## A look at distance to the site's neighbours and change in volume per atom in point defects in crystals that contain nickel

What follows are the calculated distance to the site's neighbours and change in volume per atom of 16 point defects in crystals that contain nickel. The method was LDA, and the program was the unnamed code.

```
crystal      crystal structure                      defect  mean distance to neighbours (Å)  change in volume (%)
NiCu2Au                   P2/m                    12.5% Li                            2.528                 -1.62
Ni4AgAuSn4                  Pm                    12.5% As                            2.372                 -1.62
CoNiPd2Ge4                  Pm                    12.5% Ga                            2.564                 -0.28
ZrNi5                    F-43m  Co-doped, cell of 24 atoms                            2.740                  0.11
Ni                         fcc  Cu-doped, cell of 27 atoms                            2.432                  0.28
NiPdSi                   P-62m                    16.7% Pt                            2.616                  0.28
NiRuSi2                   P2_1                      25% Ir                            2.628                  0.39
Co3Ni2Si10                C2/m  Mn-doped, cell of 30 atoms                            2.290                  0.42
Ti2TaNi6Pt3               Pmm2                    8.33% Cu                            2.624                  0.56
Al8Co3Ni4Rh             P4/mmm                    6.25% Cd                            2.704                  1.57
NiPtSi2                 Pmn2_1  Zn-doped, cell of 32 atoms                            2.630                  1.58
Co4NiSi10                 R-3m                    3.33% Sn                            2.598                  1.81
AlNi                 CsCl type  Sb-doped, cell of 32 atoms                            2.518                  2.08
NiCu2                 fluorite  Pt-doped, cell of 24 atoms                            2.434                  2.49
Ni4Si3Ge                    Pm  Pb-doped, cell of 32 atoms                            2.594                  2.61
NiCu                    P4/mmm                    12.5% Pt                            2.518                  3.44
```

There is no clear link between the distance to the site's neighbours and the change in volume per atom in these crystals.